## Results for crystals of space group C222 that contain phosphorus: lattice parameter c, density and volume per atom

For each of 15 crystals of space group C222 that contain phosphorus, the table gives the lattice parameter c, density and volume per atom as calculated with GFN1-xTB in tblite 0.8.0.

| crystal | c (Å) | density (g/cm³) | volume per atom (Å³) |
|---|---|---|---|
| B6SbAsP4 | 4.686 | 4.15 | 12.84 |
| Al6P5N | 5.422 | 2.30 | 19.87 |
| Al4Ga2As4PN | 5.477 | 4.05 | 20.22 |
| Al3AsP2 | 5.555 | 2.81 | 21.44 |
| Al3As2P | 5.561 | 3.37 | 21.51 |
| AlGa2P3 | 5.612 | 3.25 | 22.10 |
| Al5InP6 | 5.630 | 2.70 | 22.29 |
| Al4GaInP6 | 5.652 | 2.96 | 22.34 |
| Ga3AsP2 | 5.680 | 4.18 | 22.93 |
| AlGaInP3 | 5.700 | 3.64 | 23.14 |
| AlGa2In2P5 | 5.729 | 3.89 | 23.51 |
| AlGa2In3P6 | 5.781 | 4.03 | 23.91 |
| In6P5N | 5.849 | 4.76 | 24.93 |
| AlGaIn4As2P4 | 5.867 | 4.60 | 24.96 |
| In6SbAsP4 | 6.064 | 5.00 | 27.92 |

At the top of the lattice parameter c range is In6SbAsP4 with 6.064 Å, and at the bottom is B6SbAsP4 with 4.686 Å. Ranking the crystals by volume per atom reproduces their ranking by lattice parameter c exactly.